For this comparison I took 14 point defects in crystals that contain silicon and calculated their distance to the site's neighbours and change in volume per atom with PET-OMat-S, using UPET.

```
crystal     crystal structure                      defect  mean distance to neighbours (Å)  change in volume (%)
Ta6Ni16Si7              Fm-3m  Bi-doped, cell of 29 atoms                           2.4586                 4.109
TiSiC2                     Cm  As-doped, cell of 40 atoms                           2.3222                 3.087
Si7GeC8                  P3m1                    14.3% Ga                           2.0123                 2.639
TaSi4C5                  P3m1  Bi-doped, cell of 40 atoms                           2.3905                 1.812
TiSi                     Pnma  Ag-doped, cell of 32 atoms                           2.6706                 1.677
Li2SiO3                Cmc2_1  Ge-doped, cell of 36 atoms                           1.7799                 1.483
SiO2                   rutile                     12.5% N                           1.8258                 1.453
CaIrSi3                  I4mm  As-doped, cell of 25 atoms                           2.6314                 1.057
Pt2MoSi3               Pmc2_1  As-doped, cell of 24 atoms                           2.6602                 1.001
NbSiC2                   P3m1                    8.33% Ga                           2.0931                 0.964
Hf2SiSnO8               I-4m2  Al-doped, cell of 48 atoms                           1.7671                 0.855
WSi2                   I4/mmm                      25% Fe                           2.6283                -0.331
Si                       Cmcm                    1.67% Be                           2.2385                -0.453
SnSiO4                P-42_1m  Ga-doped, cell of 24 atoms                           2.0064                -2.328
```

There is no obvious pattern connecting the distance to the site's neighbours with the change in volume per atom in this set. Bi-doped Ta6Ni16Si7 has the largest change in volume per atom here (4.109 %), while Ga-doped SnSiO4 sits at the other end with -2.328 %.